For 12 crystals of three elements, refractive index at 589 nm, minimum direct gap and median optical transition energy were calculated with SCAN in VASP and are tabulated below.

<table>
<tr><th>crystal</th><th>structure</th><th>refractive index at 589 nm</th><th>minimum direct gap (eV)</th><th>median optical transition energy (eV)</th></tr>
<tr><td>CdSiAs2</td><td>I-42d</td><td>4.53</td><td>1.02</td><td>3.762</td></tr>
<tr><td>MgSiAs2</td><td>I-42d</td><td>3.54</td><td>1.49</td><td>4.532</td></tr>
<tr><td>AgNbO3</td><td>P4mm</td><td>2.82</td><td>1.95</td><td>5.771</td></tr>
<tr><td>NaNbO3</td><td>P4mm</td><td>2.40</td><td>2.89</td><td>5.777</td></tr>
<tr><td>AgGaS2</td><td>I-42d</td><td>2.79</td><td>1.45</td><td>6.000</td></tr>
<tr><td>LiNbO3</td><td>P4mm</td><td>2.26</td><td>2.98</td><td>6.471</td></tr>
<tr><td>Ba3PbO4</td><td>Amm2</td><td>2.41</td><td>2.64</td><td>6.552</td></tr>
<tr><td>Ba3SnO4</td><td>Amm2</td><td>2.37</td><td>2.70</td><td>7.024</td></tr>
<tr><td>Ba2SnO4</td><td>I4/mmm</td><td>2.05</td><td>3.72</td><td>8.988</td></tr>
<tr><td>LaAlO3</td><td>R-3c</td><td>2.11</td><td>4.53</td><td>9.725</td></tr>
<tr><td>Ca2GeO4</td><td>I4/mmm</td><td>1.96</td><td>4.30</td><td>9.832</td></tr>
<tr><td>MgSiO3</td><td>Cmcm</td><td>1.76</td><td>6.03</td><td>14.437</td></tr>
</table>

Crystals whose minimum direct gap is larger tend to have a lower refractive index at 589 nm. Compared with AgGaS2, MgSiAs2 has a larger minimum direct gap (1.49 eV, 1.45 eV) and still a higher refractive index at 589 nm (3.54, 2.79). Values of refractive index at 589 nm run from 1.76 (MgSiO3) up to 4.53 (CdSiAs2).